### Calculated density of states near the Fermi level and work function for films with (010) faces

Below are the density of states near the Fermi level and work function of 11 films with (010) faces. Each value comes from an LDA calculation carried out in CP2K. The calculations use crystal structures that had already been relaxed with another method, PBEsol.

```
crystal        crystal structure    film  DOS within 0.2 eV of the Fermi level (states/eV per atom)  work function (eV)
TiCoSi(010)                 Pnma   7.3 Å                                                      0.955                 4.7
CoNiSiGe(010)             P2_1/m   6.5 Å                                                      0.725                 4.6
ZrSi(010)                   Cmcm  14.8 Å                                                      0.707                 3.6
MnCrAs2(010)              Pmc2_1  18.2 Å                                                      0.675                 3.3
Na6ZnSn2(010)               C2/m   8.1 Å                                                      0.401                 3.3
TiMoSi2(010)               P-6m2   4.4 Å                                                      0.900                 3.9
TiNiSi(010)                 Pnma   3.6 Å                                                      0.895                 4.6
GaInSb2(010)                  Cm   5.7 Å                                                      0.393                 4.6
TiNiS2(010)                 Imm2  11.2 Å                                                      0.560                 5.1
Ni2SiGe(010)              Pmc2_1   5.7 Å                                                      0.639                 4.5
TiAs2(010)                  Pnnm   9.8 Å                                                      0.707                 4.8
```

Among the crystals, 4 contain nickel. Their work function averages 4.7 eV, while that of the others averages 4.0 eV. Sorting the crystals by work function leaves their density of states near the Fermi level without any recognisable pattern.